# Crystals that contain arsenic: density, mean nearest-neighbour distance and formation energy

Using CP2K at the optB88-vdW level, we obtain the density, mean nearest-neighbour distance and formation energy for 12 crystals that contain arsenic. The table below summarizes them. The formula of each crystal fixes its mean atomic mass, so this column is not a computed result.

```json
[
  {"crystal": "B2AsN (Cmm2)", "density (g/cm³)": 3.225, "mean atomic mass (u)": 27.64, "mean nearest-neighbour distance (Å)": 1.59, "formation energy (eV/atom)": 0.043},
  {"crystal": "LiZnAs (half-Heusler)", "density (g/cm³)": 4.541, "mean atomic mass (u)": 49.08, "mean nearest-neighbour distance (Å)": 2.60, "formation energy (eV/atom)": -0.545},
  {"crystal": "Ca4As2Se (P-6m2)", "density (g/cm³)": 2.498, "mean atomic mass (u)": 55.59, "mean nearest-neighbour distance (Å)": 2.81, "formation energy (eV/atom)": -1.173},
  {"crystal": "Ca2AsBr (P-6m2)", "density (g/cm³)": 2.930, "mean atomic mass (u)": 58.75, "mean nearest-neighbour distance (Å)": 2.93, "formation energy (eV/atom)": -1.561},
  {"crystal": "Al6GaBiAs6 (R3m)", "density (g/cm³)": 4.236, "mean atomic mass (u)": 63.58, "mean nearest-neighbour distance (Å)": 2.50, "formation energy (eV/atom)": -0.479},
  {"crystal": "CaAs3 (C2/m)", "density (g/cm³)": 4.616, "mean atomic mass (u)": 66.21, "mean nearest-neighbour distance (Å)": 2.63, "formation energy (eV/atom)": -0.593},
  {"crystal": "Y4As2S3 (P-6m2)", "density (g/cm³)": 4.342, "mean atomic mass (u)": 66.85, "mean nearest-neighbour distance (Å)": 2.75, "formation energy (eV/atom)": -1.828},
  {"crystal": "GaBSbAs (R3m)", "density (g/cm³)": 5.422, "mean atomic mass (u)": 69.30, "mean nearest-neighbour distance (Å)": 2.30, "formation energy (eV/atom)": 0.222},
  {"crystal": "AlGa3Sb2As2 (Pm)", "density (g/cm³)": 4.850, "mean atomic mass (u)": 78.69, "mean nearest-neighbour distance (Å)": 2.54, "formation energy (eV/atom)": -0.274},
  {"crystal": "CdGeAs2 (I-42d)", "density (g/cm³)": 5.192, "mean atomic mass (u)": 83.72, "mean nearest-neighbour distance (Å)": 2.55, "formation energy (eV/atom)": -0.090},
  {"crystal": "Cs4As3Cl3 (Cm)", "density (g/cm³)": 3.544, "mean atomic mass (u)": 86.28, "mean nearest-neighbour distance (Å)": 3.07, "formation energy (eV/atom)": -1.248},
  {"crystal": "Ge2BiAsTe5 (P3m1)", "density (g/cm³)": 6.365, "mean atomic mass (u)": 118.57, "mean nearest-neighbour distance (Å)": 3.02, "formation energy (eV/atom)": -0.123}
]
```

Among these crystals, Cs4As3Cl3 has the largest mean nearest-neighbour distance, 3.07 Å, and B2AsN the smallest, 1.59 Å. The table shows a general tendency for the formation energy to drop as the mean nearest-neighbour distance grows.

Compare Ge2BiAsTe5 with CaAs3. The mean nearest-neighbour distance of Ge2BiAsTe5 is larger (3.02 Å against 2.63 Å), while its formation energy is higher (-0.123 eV/atom against -0.593 eV/atom). Another exception involves CdGeAs2 and Al6GaBiAs6. Although CdGeAs2 has the larger mean nearest-neighbour distance of the two, 2.55 Å compared with 2.50 Å, its formation energy (-0.090 eV/atom) is higher than that of Al6GaBiAs6 (-0.479 eV/atom). For Cs4As3Cl3 the mean nearest-neighbour distance is 3.07 Å, for Ge2BiAsTe5 it is 3.02 Å, almost the same. The formation energy, in contrast, differs clearly: -1.248 eV/atom and -0.123 eV/atom.